# Crystals that contain zirconium: Young's modulus, formation energy, electron–phonon coupling constant and bulk modulus

We calculated the Young's modulus, formation energy, electron–phonon coupling constant and bulk modulus of 10 crystals that contain zirconium. The method was PBEsol, and the program was the unnamed code.

| crystal | Young's modulus (GPa) | formation energy (eV/atom) | electron–phonon coupling λ | bulk modulus (GPa) |
|---|---|---|---|---|
| ZrHf2TiN4 (I4/mmm) | 423.69 | −1.875 | 0.850 | 280.46 |
| ZrHfTi2N4 (I-4m2) | 430.44 | −1.866 | 0.833 | 280.40 |
| Zr2HfNbN4 (I-4m2) | 409.71 | −1.727 | 1.368 | 287.64 |
| Zr2HfAlN4 (I-4m2) | 425.57 | −1.632 | 0.454 | 262.71 |
| ZrNbC2 (Pmmn) | 477.62 | −0.794 | 0.658 | 277.43 |
| Zr2TiNiSi4 (Pm) | 103.18 | −0.703 | 0.578 | 143.66 |
| ZrTiVC2 (R3m) | 186.75 | −0.619 | 0.396 | 165.61 |
| ZrTaSi2 (R-3m) | 154.96 | −0.436 | 0.807 | 143.24 |
| ZrInNi2 (P6_3/mmc) | 157.16 | −0.435 | 0.310 | 153.28 |
| MgZr2Ti (P4/mmm) | 95.62 | −0.003 | 0.563 | 78.00 |

Crystals with a higher formation energy tend to have a smaller electron–phonon coupling constant. The trend is not strict. Compare ZrTaSi2 with Zr2HfAlN4. The formation energy is −0.436 eV/atom for ZrTaSi2 and −1.632 eV/atom for Zr2HfAlN4. The electron–phonon coupling constant, however, is 0.807 for ZrTaSi2 and 0.454 for Zr2HfAlN4, so that of ZrTaSi2 is larger. Of all crystals listed, Zr2HfNbN4 has the largest electron–phonon coupling constant (1.368). ZrInNi2 has the smallest electron–phonon coupling constant (0.310).